**Tabulated bulk modulus, lattice parameter c and minimum direct gap of crystals of space group P3m1 that contain sulfur**

Listed below are 10 crystals of space group P3m1 that contain sulfur together with their bulk modulus, lattice parameter c and minimum direct gap, as calculated with r2SCAN using GPAW 26.7.0.

| crystal | bulk modulus (GPa) | c (Å) | minimum direct gap (eV) |
|---|---|---|---|
| MgZn2S3 | 71.6 | 9.505 | 2.92 |
| Zn3HgSe2S2 | 65.4 | 13.172 | 1.21 |
| MgSnPbS3 | 64.5 | 9.987 | 0.79 |
| Zn2Cd2SeS3 | 63.6 | 13.339 | 1.21 |
| MgHg2S3 | 58.0 | 10.107 | 0.67 |
| Mg3HgSe2S2 | 53.9 | 13.526 | 1.61 |
| Cd4TeSeS2 | 52.1 | 14.082 | 0.41 |
| Cd3TeS2 | 52.0 | 10.578 | 0.34 |
| Pb3TeSeS | 49.5 | 10.764 | 0.78 |
| Sn3TeSeS | 34.1 | 10.748 | 0.30 |

The table shows a tendency for the minimum direct gap to be larger in crystals whose bulk modulus is higher. MgSnPbS3 and Mg3HgSe2S2 run against this tendency. MgSnPbS3 has the higher bulk modulus of the two (64.5 GPa and 53.9 GPa), while its minimum direct gap is smaller (0.79 eV and 1.61 eV). Splitting the table by whether the crystals contain tellurium gives a mean bulk modulus of 46.9 GPa for those 4 and 62.8 GPa for the rest.

Not all of these crystals are necessarily accessible in practice. The calculations do not address this, and some exist only on paper.